### Crystals that contain aluminium: maximum lasting d-shell moment and maximum instantaneous d-shell moment

I ran 15 crystals that contain aluminium through w2dynamics at the PBEsol+DMFT level. The table gives their maximum lasting d-shell moment and maximum instantaneous d-shell moment. Before these runs, the structures were relaxed with a different method, PBEsol. DMFT describes the paramagnet at 600 K. I didn't calculate the mean atomic mass. It's taken from the formula of each crystal.

| crystal | structure | max. lasting moment of a d shell (μB) | mean atomic mass (u) | max. instantaneous moment of a d shell (μB) |
|---|---|---|---|---|
| Al2GaCo3 | P4/mmm | 0.176 | 50 | 1.3 |
| Mn3Al | Cu3Au type | 1.866 | 48 | 2.6 |
| AlCoNiIr | Pmmm | 0.710 | 84 | 1.6 |
| AlFe6Ge2 | P-62m | 1.369 | 56 | 2.1 |
| Al2PtRu | P4/mmm | 0.000 | 88 | 1.4 |
| HfAlPd2 | Heusler | 0.022 | 105 | 0.8 |
| BaMn2Al2 | I4/mmm | 3.366 | 60 | 3.5 |
| MnAlGe | P4/nmm | 1.803 | 52 | 2.5 |
| Mn4Al3 | I4/mmm | 0.439 | 43 | 2.1 |
| Al2Mo5 | R-3m | 0.133 | 76 | 1.8 |
| Al2PtMo | P4/mmm | 0.400 | 86 | 1.8 |
| Al5Co4Pt | P4/mmm | 0.150 | 57 | 1.3 |
| V2Zn5Al | C222 | 2.550 | 57 | 3.1 |
| TaAlCoPt | P4mm | 0.246 | 115 | 1.4 |
| MnAlPt | P6_3/mmc | 3.475 | 92 | 3.6 |

For maximum instantaneous d-shell moment, MnAlPt is at the top with 3.6 μB. HfAlPd2 is at the bottom with 0.8 μB. There is a rough trend. A larger maximum lasting d-shell moment mostly comes with a larger maximum instantaneous d-shell moment. The trend breaks for TaAlCoPt and Al2Mo5. Their maximum lasting d-shell moments are 0.246 μB and 0.133 μB, their maximum instantaneous d-shell moments 1.4 μB and 1.8 μB. So TaAlCoPt has the larger maximum lasting d-shell moment but a smaller maximum instantaneous d-shell moment. The mean maximum instantaneous d-shell moment is 2.9 μB for the 5 crystals that contain manganese. For all others it is 1.7 μB.